**Calculated band gaps of crystals with the wurtzite structure**

Below are band gaps for 16 crystals with the wurtzite structure. These are calculated values, obtained with revTPSS in VASP. Before these calculations, all structures had been relaxed with PBEsol. Mean atomic mass comes from the chemical formula, not from the calculations.

| crystal | mean atomic mass (u) | band gap (eV) |
|---|---|---|
| TeSe | 103 | 0.00 |
| BeO | 13 | 7.53 |
| AgI | 117 | 1.57 |
| BN | 12 | 5.05 |
| AlN | 20 | 4.14 |
| InSb | 118 | 0.00 |
| ZnS | 49 | 2.43 |
| GeC | 42 | 2.25 |
| AlAs | 51 | 1.81 |
| InAs | 95 | 0.00 |
| SiSn | 73 | 0.23 |
| GaN | 42 | 1.79 |
| CuI | 95 | 1.49 |
| SnC | 65 | 0.86 |
| ZnO | 41 | 0.69 |
| CdS | 72 | 1.38 |

Crystals with a higher mean atomic mass mostly have a smaller band gap. AgI and SiSn go against this tendency. AgI has the higher mean atomic mass of the two (117 u against 73 u). Yet its band gap is larger: 1.57 eV against 0.23 eV.

Another case is AlAs compared with ZnO. AlAs has the higher mean atomic mass of the two, 51 u, while ZnO has 41 u. However, the band gap of AlAs is 1.81 eV, which is larger than the value for ZnO, 0.69 eV. Mean band gap: 3.66 eV for the 3 crystals that contain nitrogen, 1.56 eV for the rest.